### Density and volume per atom in crystals that contain tantalum

Calculated with SevenNet-l3i5 in SevenNet: density and volume per atom of 15 crystals that contain tantalum. Mean atomic mass is a property of the formula, not a result of these runs.

| crystal | density (g/cm³) | mean atomic mass (u) | volume per atom (Å³) |
|---|---|---|---|
| Ta2H (C2/m) | 15.555 | 121.0 | 12.9 |
| HfTa2NbC4 (C2/m) | 12.197 | 85.2 | 11.6 |
| Ta3Nb2C5 (Cm) | 11.189 | 78.9 | 11.7 |
| TaWMo2As2P2 (Pmm2) | 10.068 | 96.1 | 15.8 |
| TaFePb2O6 (Fm-3m) | 9.428 | 74.7 | 13.2 |
| HfTaSi4 (F222) | 8.544 | 78.6 | 15.3 |
| TaVO4 (P-4m2) | 8.033 | 49.3 | 10.2 |
| SrTaO3 (cubic perovskite) | 7.820 | 63.3 | 13.4 |
| Ta3CuO8 (Pmmn) | 7.415 | 61.2 | 13.7 |
| Ba2TaAlO6 (Fm-3m) | 7.349 | 57.9 | 13.1 |
| YTaO4 (C2/c) | 7.310 | 55.6 | 12.6 |
| TiTaSn2O6 (Pmm2) | 7.008 | 56.2 | 13.3 |
| TiTaAl5Co (P4/mmm) | 5.772 | 52.8 | 15.2 |
| TaNb3O10 (Cm) | 5.117 | 44.3 | 14.4 |
| Li5TaO5 (C2/m) | 4.442 | 26.9 | 10.0 |

The volume per atom ranges from 10.0 Å³ for Li5TaO5 to 15.8 Å³ for TaWMo2As2P2. No clear link between mean atomic mass and volume per atom appears here. Similar mean atomic mass does not mean similar volume per atom. For Ta3Nb2C5 and HfTaSi4, the mean atomic mass is 78.9 u and 78.6 u, the volume per atom 11.7 Å³ and 15.3 Å³.